## Mean nearest-neighbour distance and minimum optical phonon frequency in a set of crystals that contain niobium

The table covers 13 crystals that contain niobium. Its columns give the mean nearest-neighbour distance and minimum optical phonon frequency, computed with PET-OMAD-S in UPET 0.3.1.

| crystal | mean nearest-neighbour distance (Å) | min. optical phonon at Γ (cm⁻¹) |
|---|---|---|
| Ti2NbW3C6 (C2/m) | 2.1544 | -85.5 |
| TiNbSiGe (Pmmm) | 2.5777 | -40.0 |
| TiTaNb2C2 (P3m1) | 2.1576 | 56.0 |
| NbTe4 (P4/mcc) | 2.8728 | 67.1 |
| NbCu3Se4 (P-43m) | 2.4298 | 73.5 |
| Ti2Nb2MoN5 (Cm) | 2.1094 | 90.7 |
| ScNbGe4 (F222) | 2.6773 | 92.2 |
| HfNbV2N4 (P-6m2) | 2.1020 | 97.8 |
| Ta2NbGe6 (C222) | 2.6514 | 101.6 |
| NbWC (Pmn2_1) | 2.1271 | 117.0 |
| Ti2TaNbSi8 (Amm2) | 2.4982 | 123.5 |
| TaNbRh6 (P4/mmm) | 2.7157 | 123.5 |
| NbReSi4 (C2/m) | 2.6164 | 144.5 |

The minimum optical phonon frequency says little about the mean nearest-neighbour distance here. The two do not follow each other in any clear way. With 90.7 cm⁻¹ and 92.2 cm⁻¹, Ti2Nb2MoN5 and ScNbGe4 are nearly level in minimum optical phonon frequency. In mean nearest-neighbour distance they differ clearly: 2.1094 Å against 2.6773 Å. Of all the crystals here, NbReSi4 has the highest minimum optical phonon frequency: 144.5 cm⁻¹. At the other end sits Ti2NbW3C6, with -85.5 cm⁻¹. In this table, a negative frequency stands for an imaginary one. An imaginary frequency means the structure is not stable in this form. Bear in mind that some of these crystals exist only on paper. Calculations of this kind cannot show which ones can be made.